## Data for crystals of space group R3m that contain oxygen: band gap and formation energy

Calculations with PBE in CP2K 2026.2 were performed for 6 crystals of space group R3m that contain oxygen, and the resulting band gap and formation energy are collected in the table below. The mean atomic mass is determined by the formula alone and does not come from the calculations.

| crystal | band gap (eV) | mean atomic mass (u) | formation energy (eV/atom) |
|---|---|---|---|
| ZnIn2O4 | 0.5 | 51.3 | -1.4218 |
| ZnGa2O4 | 1.1 | 38.4 | -1.6494 |
| Mg2Zn3O5 | 1.3 | 32.5 | -1.8800 |
| HfTiNO | 0.0 | 64.1 | -2.1102 |
| SrNb3O6 | 0.0 | 46.2 | -2.1599 |
| ZnAl2O4 | 2.6 | 26.2 | -2.4662 |

A higher mean atomic mass tends to go with a smaller band gap in this table. This does not hold for ZnIn2O4 and SrNb3O6. The mean atomic mass of ZnIn2O4 is higher (51.3 u against 46.2 u), but its band gap is larger (0.5 eV against 0.0 eV). Along ZnAl2O4 2.6 eV, ZnGa2O4 1.1 eV, ZnIn2O4 0.5 eV, where only one element moves down its group, each step is accompanied by a fall in the band gap.